**Reading a table of crystals of four elements: maximum atomic spin moments**

The maximum atomic spin moments of 12 crystals of four elements appear in the table that follows. They come from calculations with PBE, carried out in SIESTA 5.4.2. Before these calculations were made, each structure was relaxed using PBEsol. The mean atomic mass is not a result of the calculations. It follows directly from the chemical formula.

```
crystal	structure	mean atomic mass (u)	max. spin moment of an atom (μB)
CoNi2PdPt	Pc	96	1.82
Mn2NiCuSb2	R3m	79	3.98
Ta2Co11NiMo2	Amm2	79	0.32
Mn2CoPdGe2	P-6m2	70	3.12
MnFeNi9Pt	Amm2	70	3.17
LaCoCuSi2	I-4m2	64	0.63
LaVBN	P4/nmm	54	0.40
La2VCuO6	P4/mmm	49	0.71
La2TiMnO6	Fm-3m	48	1.31
VSi2SnC2	P3m1	42	2.31
Sr2VMnO6	P4/mmm	38	2.79
LiMn3Zn2O8	R3m	31	2.45
```

The mean atomic mass does not follow the maximum atomic spin moment in any obvious way here.